Computed electron affinity and surface energy of films that contain gallium

Calculations with PBE, run in VASP 6.6.1, gave the electron affinity and surface energy of 12 films that contain gallium, which are listed in the table.

| crystal | crystal structure | film | electron affinity (eV) | surface energy (J/m²) |
|---|---|---|---|---|
| AlGaInSb3(11-20) | P3m1 | 4.5 Å | 3.8 | 0.345 |
| GaBAs2(11-20) | R3m | 7.5 Å | 4.3 | 0.440 |
| Ga5Sb3As2(11-20) | R3m | 6.4 Å | 4.5 | 0.471 |
| Na2LiGaAs2(110) | Cmce | 4.6 Å | 3.0 | 0.500 |
| Al3GaSb4(11-20) | R3m | 6.6 Å | 4.8 | 0.538 |
| GaInAsN(11-20) | R3m | 5.7 Å | 4.7 | 0.648 |
| AlGa2As2P(010) | Imm2 | 8.0 Å | 4.0 | 0.652 |
| Ga6AsP5(100) | C2 | 11.8 Å | 4.1 | 0.739 |
| ScAl2GaN4(110) | P4mm | 10.7 Å | 3.1 | 0.850 |
| GaPO4(100) | I-4 | 7.5 Å | 5.4 | 0.870 |
| ScGaO3(11-20) | R3c | 10.5 Å | 4.1 | 1.278 |
| GaN(10-10) | wurtzite | 5.6 Å | 3.9 | 1.401 |

Comparing the surface energy with the electron affinity gave no clear pattern for the crystals in the table. Of the crystals in the table, GaN(10-10) had the highest surface energy, at 1.401 J/m², and AlGaInSb3(11-20) the lowest surface energy, at 0.345 J/m². We compared the 3 crystals that contain antimony with the rest: their mean surface energy was 0.451 J/m², compared with 0.820 J/m² for the others.